Here we look at 13 crystals of three elements. Their Fermi velocities were calculated with SCAN in GPAW 26.7.0 and are given in the table. Before these calculations, the structures were relaxed with a different method, PBEsol. We list the mean atomic mass for reference. It is worked out from the formula, not from the calculations.

```
crystal     structure  mean atomic mass (u)  mean Fermi velocity (×10⁵ m/s)
AlMoN2          P-3m1                    38                            6.75
VPtSi    half-Heusler                    91                            2.29
Ti2SiGe          C2/m                    49                            3.75
SnSbCl           P3m1                    92                            3.16
AlWMo            I4mm                   102                            3.77
TaAl2Ir         I-4m2                   107                            3.83
Ti2SiGe         P-6m2                    49                            3.67
LiInAg2       Heusler                    84                           13.19
BSbN2            P3m1                    40                            4.62
TaAl2Ni         I-4m2                    73                            3.54
Si2GeC           P3m1                    35                            5.37
TiTaGe2          Pmm2                    94                            6.23
TaNbC2          P-6m2                    74                            6.56
```

The highest Fermi velocity belongs to LiInAg2 (13.19 ×10⁵ m/s). The lowest Fermi velocity belongs to VPtSi (2.29 ×10⁵ m/s). We see no clear link between the Fermi velocity and the mean atomic mass among these crystals.